**Calculated elastic constant C11 and bulk modulus of crystals that contain zinc**

The elastic constant C11 and bulk modulus of 9 crystals that contain zinc were computed with MACE-MPA-0+D3(BJ) in MACE 0.3.16. The table collects the results. The mean atomic mass follows directly from the formula and was not calculated.

| crystal | structure | C11 (GPa) | bulk modulus (GPa) | mean atomic mass (u) |
|---|---|---|---|---|
| ZnCd2Te2S | P3m1 | 54 | 41 | 96.24 |
| Zn3Cd2HgSe6 | P3m1 | 74 | 54 | 91.28 |
| ZnSe | P4/nmm | 64 | 27 | 72.18 |
| Mg2ZnTe2S | P3m1 | 57 | 42 | 66.88 |
| Zn5TeC2 | P-62m | 81 | 61 | 59.82 |
| RbZnCl3 | P6_3/mmc | 37 | 21 | 51.44 |
| MgZnCd2O4 | P3m1 | 131 | 102 | 47.31 |
| Sc2Zn2CdO6 | R3m | 195 | 132 | 39.01 |
| ZnSiO3 | R3m | 214 | 76 | 28.29 |

At 214 GPa, the elastic constant C11 of ZnSiO3 is the highest in the set. The elastic constant C11 of RbZnCl3 is the lowest, at 37 GPa. In general, a higher elastic constant C11 goes with a higher bulk modulus, with some exceptions.

ZnSe and ZnCd2Te2S go against this tendency. The elastic constant C11 of ZnSe is higher (64 GPa against 54 GPa), yet its bulk modulus is lower (27 GPa against 41 GPa). Averaged over the 3 crystals that contain oxygen, the elastic constant C11 is 180 GPa. The other crystals average 61 GPa.